Computed Debye temperature and bulk modulus of crystals that contain indium

I calculated the Debye temperature and bulk modulus of 15 crystals that contain indium with PET-MAD-S 1.6 in UPET, and the results are in the table below.

| crystal | structure | elastic Debye temperature (K) | bulk modulus (GPa) |
|---|---|---|---|
| Sc5InN6 | C2/m | 776.24 | 191.8 |
| Y2ScInN4 | Cm | 566.37 | 168.1 |
| In2CN | P4/mmm | 449.35 | 158.4 |
| AlIn5P6 | P3m1 | 310.31 | 67.5 |
| Al3In3Sb2AsP3 | Aem2 | 298.08 | 59.2 |
| Al2In4As3N3 | P3m1 | 292.61 | 87.9 |
| AlIn5As2P4 | P3m1 | 280.36 | 58.8 |
| In2AsP | Pca2_1 | 272.88 | 59.1 |
| InAs | Immm | 247.70 | 62.2 |
| GaIn4Sb2P3 | R3m | 243.90 | 53.8 |
| In6SbAs3P2 | P3m1 | 239.05 | 56.2 |
| In3SbAsN | Cm | 233.98 | 62.5 |
| LiIn2Pt | Heusler | 232.23 | 86.7 |
| In4Sb3P | P-43m | 205.90 | 47.1 |
| In2Au2SeS3 | C2 | 154.87 | 23.0 |

Sc5InN6 has the highest Debye temperature in the table, 776.24 K, and In2Au2SeS3 the lowest, 154.87 K. Crystals with a higher bulk modulus mostly have a higher Debye temperature as well. This does not hold for LiIn2Pt and AlIn5As2P4. Although LiIn2Pt has a higher bulk modulus, 86.7 GPa against 58.8 GPa, its Debye temperature of 232.23 K is lower than the 280.36 K of AlIn5As2P4. Of In3SbAsN and In2AsP, In3SbAsN has the higher bulk modulus, 62.5 GPa to 59.1 GPa, and still its Debye temperature (233.98 K) is lower than that of In2AsP (272.88 K). So this pair breaks the tendency too. The 5 crystals that contain nitrogen have a mean Debye temperature of 463.71 K, the others one of 248.53 K.